Using VASP at the LAK level, we obtain the band gaps of 10 crystals of space group P6_3/mmc that contain gallium, listed in the table. The structures come from a prior relaxation with PBEsol. We take the mean atomic mass directly from the formula, not from the calculations.

```
crystal  band gap (eV)  mean atomic mass (u)
Ti3Ga             0.00                 53.33
LaGaPb            0.00                138.61
Hf4GaN3           0.00                103.21
GaInTe3           0.00                113.47
Ga3Ru2            0.00                 82.26
GaCuO2            1.47                 41.32
GaBiO3            1.99                 65.34
GaInO3            2.48                 46.51
LuGaO3            3.57                 58.54
ScGaO3            3.82                 32.54
```

Sorting by mean atomic mass, we find that the band gap mostly falls as the mean atomic mass rises. LuGaO3 departs from this tendency. Its mean atomic mass is higher than that of GaCuO2 (58.54 u against 41.32 u), but its band gap is larger (3.57 eV against 1.47 eV).